Density and volume per atom of crystals that contain bismuth

The table below lists the density and volume per atom of 7 crystals that contain bismuth, calculated with WC in GPAW. Unlike the other columns, the mean atomic mass is not computed but simply read off from the formula.

| crystal | structure | mean atomic mass (u) | density (g/cm³) | volume per atom (Å³) |
|---|---|---|---|---|
| LuNiBi | half-Heusler | 147.5 | 11.7 | 20.95 |
| ZrCoBi | half-Heusler | 119.7 | 10.3 | 19.34 |
| CaBi3 | Cu3Au type | 166.8 | 9.3 | 29.80 |
| YNiBi | half-Heusler | 118.9 | 9.1 | 21.79 |
| CsBi2 | cubic Laves | 183.6 | 8.2 | 37.37 |
| NaBi2 | cubic Laves | 147.0 | 7.3 | 33.66 |
| Li2NbBiO6 | R3 | 41.2 | 6.2 | 11.08 |

The mean atomic mass mostly rises along with the volume per atom. YNiBi does not fit this tendency. Its volume per atom is larger than that of LuNiBi (21.79 Å³ against 20.95 Å³), yet its mean atomic mass is lower (118.9 u against 147.5 u). Looking at the volume per atom, Li2NbBiO6 is at the low end of the table with 11.08 Å³ and CsBi2 at the high end with 37.37 Å³.